## Computed defect formation energy and maximum shift of a host atom for a set of point defects in crystals that contain arsenic

For 9 point defects in crystals that contain arsenic, the defect formation energy and maximum shift of a host atom were calculated with PBEsol. The program used was GPAW 26.7.0. The table below shows the results.

| crystal | crystal structure | defect | defect formation energy (eV) | max. shift of a host atom (Å) |
|---|---|---|---|---|
| In2AsP | Pm | As-on-In antisite (site 6 of 6), cell of 24 atoms | 1.59 | 0.1 |
| Ga2SbAs | P3m1 | Ga-on-As antisite, cell of 36 atoms | 1.39 | 0.1 |
| Ca3Ag3AsP2 | P-6 | P vacancy (next to 6 Ag and 3 Ca), cell of 26 atoms | 2.15 | 0.1 |
| AlInAsP | Cc | Al-on-As antisite, cell of 32 atoms | 3.11 | 0.2 |
| AlAs | I-4m2 | Al interstitial, −1% biaxial strain in the (001) plane, cell of 33 atoms | 3.25 | 0.2 |
| GaB2As3 | P3m1 | Cu interstitial, cell of 25 atoms | 2.46 | 0.3 |
| GaAs | Pa-3 | As vacancy, cell of 31 atoms | 2.02 | 0.9 |
| GaInAs2 | R3m | In interstitial, cell of 29 atoms | 2.86 | 1.6 |
| K4ZnAs2 | R-3m | Li interstitial, cell of 29 atoms | 0.66 | 2.9 |

The maximum shift of a host atom does not follow the defect formation energy in any clear way for these crystals. If we take the 3 crystals that contain phosphorus, their average maximum shift of a host atom is 0.1 Å. The remaining crystals average 1.0 Å.